Films with (111) faces: density of states near the Fermi level, work function and mean nearest-neighbour distance

For each of 8 films with (111) faces, density of states near the Fermi level, work function and mean nearest-neighbour distance are given. These were obtained with PBE, run in GPAW.

```json
[
  {"crystal": "W(111)", "crystal structure": "bcc", "film": "6.4 Å", "DOS within 0.2 eV of the Fermi level (states/eV per atom)": 0.93, "work function (eV)": 4.08, "mean nearest-neighbour distance (Å)": 2.6414},
  {"crystal": "Pd(111)", "crystal structure": "fcc", "film": "11.4 Å", "DOS within 0.2 eV of the Fermi level (states/eV per atom)": 2.32, "work function (eV)": 5.23, "mean nearest-neighbour distance (Å)": 2.7826},
  {"crystal": "TiBe3B2(111)", "crystal structure": "–", "film": "11 Å, Ti at the surface", "DOS within 0.2 eV of the Fermi level (states/eV per atom)": 0.40, "work function (eV)": 3.83, "mean nearest-neighbour distance (Å)": 2.0116},
  {"crystal": "Fe(111)", "crystal structure": "bcc", "film": "9.0 Å", "DOS within 0.2 eV of the Fermi level (states/eV per atom)": 1.16, "work function (eV)": 3.91, "mean nearest-neighbour distance (Å)": 2.4062},
  {"crystal": "Ti3Ag(111)", "crystal structure": "Cu3Au type", "film": "9.5 Å", "DOS within 0.2 eV of the Fermi level (states/eV per atom)": 1.68, "work function (eV)": 4.18, "mean nearest-neighbour distance (Å)": 2.8287},
  {"crystal": "TaCo3(111)", "crystal structure": "Cu3Au type", "film": "10.5 Å", "DOS within 0.2 eV of the Fermi level (states/eV per atom)": 1.44, "work function (eV)": 4.90, "mean nearest-neighbour distance (Å)": 2.5233},
  {"crystal": "Ta(111)", "crystal structure": "bcc", "film": "6.7 Å", "DOS within 0.2 eV of the Fermi level (states/eV per atom)": 1.23, "work function (eV)": 3.77, "mean nearest-neighbour distance (Å)": 2.7058},
  {"crystal": "Nb(111)", "crystal structure": "bcc", "film": "10.5 Å", "DOS within 0.2 eV of the Fermi level (states/eV per atom)": 1.30, "work function (eV)": 3.82, "mean nearest-neighbour distance (Å)": 2.7349}
]
```

The mean nearest-neighbour distance ranges from 2.0116 Å for TiBe3B2(111) to 2.8287 Å for Ti3Ag(111). A tendency is seen: as the mean nearest-neighbour distance rises, the density of states near the Fermi level mostly rises with it. The trend is not followed by Ta(111) and TaCo3(111). The mean nearest-neighbour distance of Ta(111) is larger (2.7058 Å, against 2.5233 Å for TaCo3(111)), while the density of states near the Fermi level of Ta(111), at 1.23 states/eV per atom, is lower than the 1.44 states/eV per atom of TaCo3(111).